What follows is a table of 20 films that contain tin together with their mean nearest-neighbour distance and surface energy, each value calculated with PET-MAD-S 1.6 in UPET 0.3.1.

```
crystal            crystal structure    film  mean nearest-neighbour distance (Å)  surface energy (J/m²)
BaAg2SnSe4(010)                 I222  11.6 Å                                 2.65                    0.3
Ni3Sn(0001)                 P6_3/mmc   6.4 Å                                 2.53                    1.6
MgCuSn(110)             half-Heusler   4.4 Å                                 2.60                    1.0
ZrSnSe4(110)                    Imma  10.9 Å                                 2.59                    0.4
SnPbTeSe(11-20)                  R3m   8.7 Å                                 2.86                    0.2
ZnPtSn2(11-20)                 P-3m1   6.6 Å                                 2.63                    0.9
AuPdSn2(11-20)                 P-3m1   6.4 Å                                 2.71                    0.9
SnTe(110)                  rock salt   6.8 Å                                 3.10                    0.5
PdSnS(010)                    Pca2_1  18.3 Å                                 2.47                    0.9
Ge2SnTe2Se(11-20)               P3m1   8.5 Å                                 2.73                    0.3
Cs2SnF6(11-20)                 P-3m1   9.4 Å                                 2.19                    0.4
Ag3Sn(0001)                 P6_3/mmc   9.5 Å                                 2.95                    0.7
Pd3Sn(111)                Cu3Au type  11.7 Å                                 2.79                    1.3
NaSnP(11-20)                  P6_3mc   5.8 Å                                 2.64                    0.6
SnC(001)                        Pnnm   3.5 Å                                 1.77                    0.5
CuAuSn2(010)                    Imm2  10.5 Å                                 2.63                    1.0
AgSn2(110)                    I4/mmm   9.1 Å                                 2.89                    0.5
SnPb4SeS4(100)                  I4mm   4.3 Å                                 2.72                    0.2
Ge2SnTe2S(010)                    Cm   8.4 Å                                 2.61                    0.3
SnPb2Se2S(11-20)                P3m1   4.3 Å                                 2.72                    0.2
```

The values for mean nearest-neighbour distance and surface energy appear unrelated in this table. For AuPdSn2(11-20) and SnPb2Se2S(11-20), the mean nearest-neighbour distance is almost equal, at 2.71 Å and 2.72 Å, whereas the surface energy is clearly different, at 0.9 J/m² and 0.2 J/m².